For 7 crystals of space group P3m1 that contain fluorine, the Fermi velocity and density of states near the Fermi level given below were calculated with LDA using FLEUR. The crystal structures were relaxed beforehand with PBE+D3(BJ). The mean atomic mass follows directly from the composition and is not a result of the calculations.

| crystal | mean Fermi velocity (×10⁵ m/s) | mean atomic mass (u) | DOS within 0.2 eV of the Fermi level (states/eV per atom) |
|---|---|---|---|
| InBiNF | 10.261 | 89.20 | 0.18 |
| TaPF | 3.735 | 76.97 | 0.65 |
| AuBiNF | 5.711 | 109.74 | 0.44 |
| YAgNF | 2.514 | 57.45 | 0.30 |
| TaSbF | 5.918 | 107.24 | 0.37 |
| AlAgNF | 3.212 | 41.96 | 0.46 |
| InAgNF | 3.667 | 63.92 | 0.47 |

The mean atomic mass broadly follows the Fermi velocity: crystals whose Fermi velocity is higher mostly have a higher mean atomic mass. Although the Fermi velocity of InBiNF is higher than that of AuBiNF (10.261 ×10⁵ m/s against 5.711 ×10⁵ m/s), its mean atomic mass is lower (89.20 u against 109.74 u). Among these crystals the Fermi velocity is highest for InBiNF (10.261 ×10⁵ m/s) and lowest for YAgNF (2.514 ×10⁵ m/s). The mean Fermi velocity is 3.131 ×10⁵ m/s for the 3 crystals that contain silver and 6.406 ×10⁵ m/s for the remainder.